### Films with (11-20) faces that contain ruthenium: work function, surface energy, density of states near the Fermi level and mean nearest-neighbour distance

We calculated the work function, surface energy, density of states near the Fermi level and mean nearest-neighbour distance of 7 films with (11-20) faces that contain ruthenium. The method was PBEsol, and the program was GPAW.

| crystal | crystal structure | film | work function (eV) | surface energy (J/m²) | DOS within 0.2 eV of the Fermi level (states/eV per atom) | mean nearest-neighbour distance (Å) |
|---|---|---|---|---|---|---|
| IrRuSi4(11-20) | R-3m | 5.7 Å | 4.8 | 1.562 | 0.5 | 2.41 |
| NiRuGe4(11-20) | R-3m | 8.1 Å | 4.6 | 1.142 | 0.5 | 2.43 |
| Al4CuRu(11-20) | R-3m | 4.1 Å | 4.4 | 1.533 | 0.7 | 2.44 |
| AgRu(11-20) | WC type | 5.4 Å | 4.7 | 1.618 | 1.2 | 2.51 |
| RhRu(11-20) | WC type | 8.1 Å | 4.6 | 3.351 | 1.7 | 2.56 |
| RuMo(11-20) | WC type | 5.5 Å | 4.4 | 3.024 | 1.2 | 2.57 |
| IrRu(11-20) | R-3m | 8.1 Å | 4.7 | 3.425 | 1.4 | 2.57 |

There is a tendency for density of states near the Fermi level and surface energy to move in the same direction. Crystals with a higher density of states near the Fermi level mostly show a higher surface energy. Al4CuRu(11-20) and IrRuSi4(11-20) run against this trend. Al4CuRu(11-20) has the higher density of states near the Fermi level (0.7 states/eV per atom against 0.5 states/eV per atom). Yet its surface energy is lower, at 1.533 J/m² against 1.562 J/m².